Crystals of space group Fd-3m: calculated minimum direct gaps

The table below lists the minimum direct gaps of 9 crystals of space group Fd-3m, calculated with GLLB-SC in GPAW. All calculations start from structures previously relaxed with PBE. Keep in mind that the mean atomic mass is taken from the formula and is not an output of the calculations.

| crystal | mean atomic mass (u) | minimum direct gap (eV) |
|---|---|---|
| PtS2 | 86.40 | 2.13 |
| SnS2 | 60.94 | 2.47 |
| Si3N4 | 20.04 | 5.81 |
| HfS2 | 80.87 | 1.67 |
| Sn3N4 | 58.88 | 1.02 |
| Ge3N4 | 39.13 | 3.01 |
| Hf3N4 | 84.50 | 2.65 |
| NaAlO2 | 20.49 | 5.62 |
| SnO2 | 50.24 | 4.27 |

At the two ends of the minimum direct gap range stand Si3N4, at the top with 5.81 eV, and Sn3N4, at the bottom with 1.02 eV. Where the minimum direct gap is larger, the mean atomic mass is usually lower. Hf3N4 goes against the trend when set beside Sn3N4. Its minimum direct gap is larger, 2.65 eV against 1.02 eV, while its mean atomic mass is higher, 84.50 u against 58.88 u. Replacing one element by the member below it in the same group lowers the minimum direct gap at every step: Si3N4 5.81 eV, Ge3N4 3.01 eV, Sn3N4 1.02 eV.